### Point defects in crystals that contain selenium: defect formation energy and outward shift of the neighbours

Here are the defect formation energy and outward shift of the neighbours for 14 point defects in crystals that contain selenium. All values were calculated with PET-OMat-S, using UPET.

```
crystal	crystal structure	defect	defect formation energy (eV)	mean outward shift of neighbours (Å)
ZnBeSe2	R3m	Be-on-Zn antisite, cell of 28 atoms	-0.306	-0.2
SnSeS	Imma	Se-on-S antisite, cell of 24 atoms	0.071	0.0
Zn3Te2Se	P3m1	Te-on-Se antisite, cell of 24 atoms	0.369	0.1
Cd4HgTe3Se2	Imm2	Hg-on-Cd antisite (site 2 of 4), cell of 30 atoms	0.744	0.0
In4AgSbSe8	R3m	Se vacancy (next to 3 In and 1 Sb), cell of 27 atoms	0.930	0.0
GaInTeSe	–	Te vacancy, sheet, cell of 35 atoms	1.077	-0.4
As2Se3	–	Se vacancy (site 2 of 3), sheet, cell of 29 atoms	1.236	0.0
Sb6Te8Se	Cm	Sb vacancy (site 6 of 6), cell of 29 atoms	1.687	0.0
Cd2SeS	P-4m2	S vacancy, +3% biaxial strain in the (001) plane, cell of 31 atoms	2.713	-0.2
Cr2CdSe4	spinel	Cr vacancy, cell of 27 atoms	2.823	0.1
Zn3Se2S	P6_3mc	Zn vacancy (next to 4 Se), cell of 35 atoms	2.893	-0.1
Cd8TeSe7	Cm	Cd vacancy (site 7 of 8), cell of 31 atoms	3.033	-0.1
WMoSe4	–	Mo vacancy, sheet, cell of 35 atoms	4.588	0.0
TiSe2	–	Ti vacancy, sheet, cell of 35 atoms	5.288	0.0
```

I don't see a clear connection between the outward shift of the neighbours and the defect formation energy in these results. All defects here are neutral. Their energies refer to atoms exchanged with the pure elements.